Calculated formation energy and mean nearest-neighbour distance of crystals of space group P3m1

We calculated the formation energy and mean nearest-neighbour distance of 9 crystals of space group P3m1 with MACE-MPA-0 as implemented in MACE, and the values are collected in the table.

```
crystal,formation energy (eV/atom),mean nearest-neighbour distance (Å)
Ti3W3C2N4,-0.8170,2.12
ZnHgSeO,-0.4793,2.25
Zn4Hg4TeSe3S4,-0.4219,2.46
Ca3SiS,-0.8247,2.89
Si3Sn,0.1278,2.44
ZrHfSnPb3O9,-2.2929,2.14
Co3Ni3WMo,-0.0710,2.49
Si5C3,0.0682,1.90
InAuPd3Sn,-0.4407,2.77
```

The data gave no indication that the mean nearest-neighbour distance and the formation energy were related.